This table reports calculated effective electron mass and effective hole mass for 17 crystals that contain aluminium. The calculations were made with PBEsol in SIESTA 5.4.2. All structures had first been relaxed using r2SCAN. The mean atomic mass in the table is not a result of the calculations but follows from the chemical formula.

| crystal | structure | electron mass (mₑ) | mean atomic mass (u) | hole mass (mₑ) |
|---|---|---|---|---|
| Al2O3 | Pna2_1 | 0.375 | 20.4 | 3.972 |
| KAlF4 | I-4m2 | 0.576 | 23.7 | 3.572 |
| Sc2AlGaN4 | P3m1 | 0.285 | 30.3 | 3.158 |
| La2AlBiO6 | C2/m | 1.189 | 61.0 | 2.019 |
| ScTa2AlO8 | P2 | 1.880 | 46.8 | 1.868 |
| Li4AlGa3O8 | P1 | 0.420 | 24.5 | 1.226 |
| YScAl2O6 | P2_1/c | 0.492 | 28.4 | 1.196 |
| Al3BN4 | Cm | 0.512 | 18.5 | 0.759 |
| Sc2Al3InN6 | Cm | 0.567 | 30.8 | 0.731 |
| Sc3AlInN5 | Cm | 0.442 | 34.7 | 0.615 |
| Y2ScAlN4 | Cm | 0.266 | 38.2 | 0.589 |
| AlGa3InN5 | Cm | 0.261 | 42.1 | 0.569 |
| AlSbO3 | cubic perovskite | 0.148 | 39.3 | 0.260 |
| Al6Sb4AsP | Pm | 0.172 | 62.9 | 0.202 |
| AlIn4P5 | R3m | 0.083 | 64.1 | 0.183 |
| AlGa2As3 | Cmc2_1 | 0.063 | 65.2 | 0.157 |
| AlInAs2 | P-4m2 | 0.061 | 72.9 | 0.126 |

The table shows a general trend of larger effective electron masses in crystals with larger effective hole masses. Compared with Sc2Al3InN6, Sc2AlGaN4 has a larger effective hole mass, 3.158 mₑ against 0.731 mₑ. Its effective electron mass, however, is smaller: 0.285 mₑ for Sc2AlGaN4 and 0.567 mₑ for Sc2Al3InN6.